Zinc vacancies: maximum gap near the Fermi level and maximum atomic spin moment

The table lists the maximum gap near the Fermi level and maximum atomic spin moment of 7 zinc vacancies. All values were calculated with LDA in SIESTA 5.4.2. Structures were relaxed beforehand with r2SCAN.

| crystal | crystal structure | defect | max. gap near the Fermi level (eV) | max. spin moment of an atom (μB) |
|---|---|---|---|---|
| Ti2ZnCdO6 | R3 | Zn vacancy, cell of 39 atoms | 3.066 | 0.131 |
| Mg4ZnO5 | R-3m | Zn vacancy, cell of 39 atoms | 3.792 | 0.233 |
| ZnN6 | C2 | Zn vacancy, cell of 27 atoms | 3.415 | 0.238 |
| Zn4Si3GeN8 | P1 | Zn vacancy (site 1 of 4), cell of 31 atoms | 2.883 | 0.507 |
| MgZnSe2 | R-3m | Zn vacancy, cell of 27 atoms | 0.835 | 0.000 |
| Mg2Zn3O5 | Cm | Zn vacancy (site 2 of 3), cell of 29 atoms | 1.903 | 0.316 |
| ScZn3GaO6 | R3m | Zn vacancy (site 3 of 3), cell of 32 atoms | 1.859 | 0.427 |

The maximum gap near the Fermi level and the maximum atomic spin moment show no clear relation in this table. The maximum gap near the Fermi level is largest for the Zn vacancy in Mg4ZnO5, with 3.792 eV. It is smallest for the Zn vacancy in MgZnSe2, with 0.835 eV.